What you see in the table are the elastic constant C44 and elastic constant C13 of 16 crystals that contain gallium, calculated with PET-OMat-S using UPET.

```
crystal        structure  C44 (GPa)  C13 (GPa)
La2Ga5In5Co        I-4m2       0.83      22.97
Ga2S3               R-3c      11.54      47.45
TiAl2GaSb4         P-4m2      14.91      40.58
Al2GaSb2N           P3m1      19.10      38.12
Ce2GaSb4As          I4mm      19.49      42.99
GaIn6SbAs6           R3m      22.69      25.00
AlGa2Sb2As          P3m1      27.57      23.27
AgGaS2             P-4m2      30.10      51.78
GaCu6Sn            P-6m2      49.37      85.89
AlGa2AsP2          I-4m2      57.49      51.34
AlGaIn2N4           P3m1      62.09      82.53
GaB3As2N2            R3m      95.49      54.62
Al4GaBN6            P3m1     104.02      99.59
AlGaNi2Cu2Ru2       P4mm     113.22     154.13
GaBN2               P3m1     124.19      98.65
Ta3Ga2Mo3C4         P3m1     146.32     157.81
```

Roughly speaking, the crystals that have the higher elastic constant C13 are also the ones with the higher elastic constant C44, though there are exceptions. One pair that breaks the pattern is Ga2S3 and AlGa2Sb2As. The elastic constant C13 of Ga2S3 is 47.45 GPa and that of AlGa2Sb2As is 23.27 GPa, yet the elastic constant C44 of Ga2S3, 11.54 GPa, is lower than the 27.57 GPa of AlGa2Sb2As. The 3 crystals that contain boron have a mean elastic constant C44 of 107.90 GPa. For the rest, the mean is 44.21 GPa. If you scan the elastic constant C44 column, the top value belongs to Ta3Ga2Mo3C4 with 146.32 GPa and the bottom value to La2Ga5In5Co with 0.83 GPa.